We ran PBE calculations in the unnamed plane-wave code on 10 elemental crystals and collected their density and volume per atom in the table below.

\begin{tabular}{lrr}
\hline
crystal & density (g/cm³) & volume per atom (Å³) \\
\hline
Os (Pm-3m) & 18.9 & 16.72 \\
Os (P4/mmm) & 18.7 & 16.92 \\
Cd (Cmmm) & 7.8 & 23.93 \\
Cd (Pm-3m) & 6.9 & 26.91 \\
Cd (Ia-3) & 5.9 & 31.87 \\
Ge (P4/mbm) & 5.7 & 20.99 \\
P (P6\_422) & 2.6 & 20.08 \\
Cs (P4\_132) & 1.8 & 119.45 \\
Rb (P1) & 1.5 & 94.92 \\
Na (P2\_1/c) & 1.0 & 36.70 \\
\hline
\end{tabular}

The density and the volume per atom mostly move in opposite directions here, with a few crystals out of step. For Cd (Pm-3m) and P the rule breaks down. The density is 6.9 g/cm³ for Cd (Pm-3m) and 2.6 g/cm³ for P, while the volume per atom is 26.91 Å³ for Cd (Pm-3m) and 20.08 Å³ for P, so the volume per atom of Cd (Pm-3m) is larger. It may look odd that Cd (Pm-3m) is denser than P while taking up more volume per atom. The explanation is the mean atomic mass: 112.41 u for Cd (Pm-3m) against 30.97 u for P. Since density is mean atomic mass over volume per atom, the heavier atoms more than make up for the extra room. The density ranges from 1.0 g/cm³ for Na up to 18.9 g/cm³ for Os (Pm-3m).